Each of the 12 crystals of space group Pmm2 in the table was calculated with PBEsol using VASP 6.6.1, and the columns give their effective hole mass and effective electron mass.

```json
[
  {"crystal": "AlGaIn2As2P2", "hole mass (mₑ)": 0.1, "electron mass (mₑ)": 0.06},
  {"crystal": "Mg2Hg2Te3S", "hole mass (mₑ)": 0.1, "electron mass (mₑ)": 0.07},
  {"crystal": "Al2In2SbAsP2", "hole mass (mₑ)": 0.2, "electron mass (mₑ)": 0.09},
  {"crystal": "Sr2HfPbO6", "hole mass (mₑ)": 1.4, "electron mass (mₑ)": 0.26},
  {"crystal": "SrCaAsI", "hole mass (mₑ)": 0.8, "electron mass (mₑ)": 0.27},
  {"crystal": "HfSnPb2O6", "hole mass (mₑ)": 0.6, "electron mass (mₑ)": 0.33},
  {"crystal": "SrZr2PbS6", "hole mass (mₑ)": 0.8, "electron mass (mₑ)": 0.34},
  {"crystal": "ZrHf5Ni3Pt3Ge6", "hole mass (mₑ)": 0.5, "electron mass (mₑ)": 0.57},
  {"crystal": "Zr4SeO7", "hole mass (mₑ)": 0.9, "electron mass (mₑ)": 0.69},
  {"crystal": "ZrHf2GeO8", "hole mass (mₑ)": 3.0, "electron mass (mₑ)": 0.72},
  {"crystal": "Sc2SnPbO6", "hole mass (mₑ)": 0.7, "electron mass (mₑ)": 0.82},
  {"crystal": "CsRb6Na5O12", "hole mass (mₑ)": 3.7, "electron mass (mₑ)": 1.99}
]
```

There is a general tendency in the table for the effective electron mass to be larger when the effective hole mass is larger. The trend does not hold for Sr2HfPbO6 and ZrHf5Ni3Pt3Ge6. With 1.4 mₑ, Sr2HfPbO6 has the larger effective hole mass (against 0.5 mₑ for ZrHf5Ni3Pt3Ge6), but its effective electron mass is smaller: 0.26 mₑ against 0.57 mₑ. The largest effective electron mass in the table belongs to CsRb6Na5O12 (1.99 mₑ), the smallest to AlGaIn2As2P2 (0.06 mₑ). Among the entries, 6 crystals contain oxygen. Their effective electron mass averages 0.80 mₑ, while the others average 0.23 mₑ.